For 10 crystals of space group P2/m, the band gaps were calculated with r2SCAN, using GPAW, and are collected in the table below. All crystal structures had first been relaxed with PBE, and the calculations start from these. Note on the mass column: these values follow from the formulas and are not calculated results.

```json
[
  {"crystal": "Si3GeO8", "band gap (eV)": 4.30, "mean atomic mass (u)": 23.74},
  {"crystal": "ScAlCu2O4", "band gap (eV)": 2.25, "mean atomic mass (u)": 32.88},
  {"crystal": "Na4MnNiCl8", "band gap (eV)": 1.70, "mean atomic mass (u)": 34.94},
  {"crystal": "TiSi3O8", "band gap (eV)": 1.61, "mean atomic mass (u)": 21.68},
  {"crystal": "ScGaCu2O4", "band gap (eV)": 1.60, "mean atomic mass (u)": 38.22},
  {"crystal": "ScInCu2O4", "band gap (eV)": 1.51, "mean atomic mass (u)": 43.86},
  {"crystal": "Ga5InN6", "band gap (eV)": 0.94, "mean atomic mass (u)": 45.62},
  {"crystal": "Al5Hg", "band gap (eV)": 0.00, "mean atomic mass (u)": 55.92},
  {"crystal": "Al5Cd", "band gap (eV)": 0.00, "mean atomic mass (u)": 41.22},
  {"crystal": "TiTa2W3", "band gap (eV)": 0.00, "mean atomic mass (u)": 160.21}
]
```

As a tendency, a higher mean atomic mass goes with a smaller band gap. A few crystals may depart from it. An exception can be seen in ScAlCu2O4 and TiSi3O8. With a mean atomic mass of 32.88 u against 21.68 u, ScAlCu2O4 has the higher mean atomic mass, and still its band gap is larger: 2.25 eV against 1.61 eV for TiSi3O8. Among the crystals, 5 contain oxygen. Their mean band gap is 2.25 eV, while the other crystals have a mean of 0.53 eV. The band gap drops steadily down the group, as the series ScAlCu2O4 2.25 eV, ScGaCu2O4 1.60 eV, ScInCu2O4 1.51 eV shows.